Band gaps across crystals of three elements

The values in this table are band gaps for 10 crystals of three elements, calculated in VASP 6.6.1 at the mBJ level. The atomic positions and cell shapes were taken from a prior PBE relaxation. The mean atomic mass column comes from the chemical formula alone, not from the calculations.

```
crystal	mean atomic mass (u)	band gap (eV)
Sr3HfF10 (Pmmm)	45	6.9
LuInO3 (C2/m)	68	4.4
SrZrO3 (cubic perovskite)	45	4.3
ZrTi3O8 (Cmmm)	30	2.8
Al3InN4 (P3m1)	31	2.2
K2ReI6 (Fm-3m)	114	1.7
Li5HfP3 (C2/c)	34	1.5
ZnSiN2 (P3m1)	30	1.2
InAlSb2 (P-4m2)	96	1.0
Ga2AsP (P2/m)	61	1.0
```

Comparing the band gap with the mean atomic mass across the table, no obvious trend shows up.